Minimum direct gap and effective hole mass of crystals that contain oxygen

We calculated the minimum direct gap and effective hole mass of 6 crystals that contain oxygen. The method was LDA. The program was FLEUR MaX-R8.1. The results are collected in the table below. All structures had been relaxed in advance. That relaxation used HSE06, a different method.

```
crystal,minimum direct gap (eV),hole mass (mₑ)
LaBiO4 (C2/c),1.20,2.35
Ba3SnO4 (Amm2),2.34,0.68
SrO (CsCl type),2.72,0.73
Nb2O5 (C2/m),2.96,1.89
CaSiO3 (cubic perovskite),4.98,0.86
BeO (P4_2/mnm),7.24,1.20
```

Next, compare the effective hole mass with the minimum direct gap. In this table, the two show no clear relation. The effective hole mass is largest for LaBiO4. Its value is 2.35 mₑ. The effective hole mass is smallest for Ba3SnO4. Its value is 0.68 mₑ.